Density, volume per atom and band gap of crystals that contain magnesium

This record gives calculated density, volume per atom and band gap for 7 crystals that contain magnesium. The calculations were run in GPAW 26.7.0 with PBE+D3(BJ).

| crystal | density (g/cm³) | volume per atom (Å³) | band gap (eV) |
|---|---|---|---|
| Mg2Cd2TeSe3 (Cm) | 4.635 | 28.6 | 1.161 |
| MgSn3 (P6_3/mmc) | 6.348 | 24.9 | 0.000 |
| CaMg2Cl6 (C2/m) | 2.341 | 23.8 | 5.089 |
| Mg3H4Se5 (P-3m1) | 3.633 | 18.0 | 2.465 |
| MgCdNF (P3m1) | 4.603 | 15.3 | 0.000 |
| MgGa2O4 (spinel) | 5.042 | 10.7 | 3.235 |
| MgH2O2 (P-3m1) | 2.436 | 8.0 | 4.535 |

The density ranged from 2.341 g/cm³ for CaMg2Cl6 to 6.348 g/cm³ for MgSn3. In most cases, the crystals with the higher density showed the smaller band gap. The trend did not hold for MgGa2O4 compared with MgCdNF. Although MgGa2O4 had the higher density (5.042 g/cm³ versus 4.603 g/cm³), its band gap (3.235 eV) was larger than that of MgCdNF (0.000 eV).